Calculated bulk modulus, longitudinal speed of sound, Young's modulus and Debye temperature of crystals of four elements

This table collects bulk modulus, longitudinal speed of sound, Young's modulus and Debye temperature for 12 crystals of four elements, each calculated with MACE-MPA-0 in MACE.

```
crystal      structure  bulk modulus (GPa)  longitudinal speed of sound (km/s)  Young's modulus (GPa)  elastic Debye temperature (K)
NbVCN               Pm              315.31                                8.18                  290.3                            610
FeNi2TeO6           R3              182.72                                6.75                  175.3                            498
La2AlGaO6         C2/m              178.29                                6.22                  163.4                            444
Ni2Pd3PtSi3       Amm2              177.74                                5.11                  161.6                            347
ZrHfPtP         P2_1/m              154.62                                4.57                  169.0                            301
Lu5YAl2N2       I4/mmm               94.01                                4.78                  179.4                            358
Li2ZnSi2O6          P2               92.82                                7.32                  102.2                            538
Al2Ga3SbP4         R3m               76.27                                5.72                   93.1                            364
Si5Ge2Sn2C          Cm               67.98                                5.11                   81.1                            328
AlGa2In3As6         Cm               56.85                                4.23                   63.9                            246
GaInBiAs            Cm               41.24                                3.16                   41.4                            168
TaAu3Te2S2        Cmm2               19.86                                2.03                   24.9                            120
```

NbVCN and TaAu3Te2S2 mark the two ends of the range in Young's modulus, with 290.3 GPa and 24.9 GPa. On the whole, bulk modulus follows Young's modulus: where the Young's modulus is higher, the bulk modulus tends to be higher. Compare Lu5YAl2N2 with La2AlGaO6. Lu5YAl2N2 has the higher Young's modulus, 179.4 GPa against 163.4 GPa, and still its bulk modulus of 94.01 GPa is lower than the 178.29 GPa of La2AlGaO6.